Calculated defect formation energy, outward shift of the neighbours and maximum shift of a host atom of point defects in crystals that contain phosphorus

Calculated defect formation energy, outward shift of the neighbours and maximum shift of a host atom for 8 point defects in crystals that contain phosphorus. Method: r2SCAN+D3(BJ)-ATM. Code: unnamed code.

```
crystal	crystal structure	defect	defect formation energy (eV)	mean outward shift of neighbours (Å)	max. shift of a host atom (Å)
BaCdPF	P4/nmm	F vacancy, cell of 31 atoms	6.756	0.103	0.1
Y3Sc2InP6	P3m1	P-on-Y antisite (site 3 of 3), cell of 48 atoms	5.308	-0.144	0.3
Al4CdP4Se	R3m	P vacancy (site 3 of 4), cell of 39 atoms	4.637	-0.145	0.4
GaIn5Sb2P4	C222	In vacancy (site 3 of 3), cell of 23 atoms	3.745	-0.183	0.2
Ga2AsP	Pm	P vacancy (site 2 of 3), cell of 23 atoms	3.641	-0.097	0.3
Ga4B2SbP5	P3m1	Ga vacancy (site 1 of 4), cell of 35 atoms	2.597	-0.295	0.3
AlIn3P4	P-43m	Al-on-In antisite, cell of 32 atoms	-0.658	-0.145	0.1
Ti3Mo3P4C2	P-3m1	P-on-C antisite, cell of 48 atoms	-0.669	0.139	0.2
```

The F vacancy in BaCdPF has the highest defect formation energy in the table, 6.756 eV. The P-on-C antisite in Ti3Mo3P4C2 has the lowest, -0.669 eV. Checked maximum shift of a host atom against defect formation energy. No clear relation in this set.